VASP 6.6.1 calculations at the r2SCAN+rVV10 level were carried out for 12 crystals of space group P3m1, and the resulting density, mean nearest-neighbour distance and minimum direct gap are tabulated below. The mean atomic mass given in the table is derived from the formula, not from the calculations.

| crystal | density (g/cm³) | mean nearest-neighbour distance (Å) | mean atomic mass (u) | minimum direct gap (eV) |
|---|---|---|---|---|
| Al2GaAsP2 | 3.42 | 2.376 | 43.43 | 2.1 |
| MgTiGe2O5 | 3.92 | 1.958 | 33.05 | 0.5 |
| Zr2SeS3 | 4.22 | 2.606 | 59.60 | 1.0 |
| AlBSbAs | 4.72 | 2.239 | 58.62 | 1.2 |
| Ga3InSe3S | 4.95 | 2.475 | 74.12 | 1.2 |
| ScInN2 | 5.23 | 2.119 | 46.95 | 1.8 |
| Mo2SeS3 | 5.44 | 2.426 | 61.18 | 1.3 |
| Mo2TeS3 | 5.84 | 2.465 | 69.28 | 0.9 |
| HfSnSe2S2 | 5.94 | 2.603 | 86.54 | 1.6 |
| GeBi3SbTe7 | 7.15 | 3.045 | 142.88 | 0.7 |
| HfPtSe2S2 | 7.48 | 2.511 | 99.27 | 1.4 |
| W2Se3S | 8.78 | 2.494 | 106.11 | 1.3 |

Of all entries, the mean nearest-neighbour distance is largest for GeBi3SbTe7 (3.045 Å) and smallest for MgTiGe2O5 (1.958 Å). Crystals with a higher mean atomic mass tend to have a larger mean nearest-neighbour distance as well. Against this trend, the mean nearest-neighbour distance of Ga3InSe3S (2.475 Å) is smaller than that of Zr2SeS3 (2.606 Å), even though the mean atomic mass of Ga3InSe3S (74.12 u) is higher than that of Zr2SeS3 (59.60 u).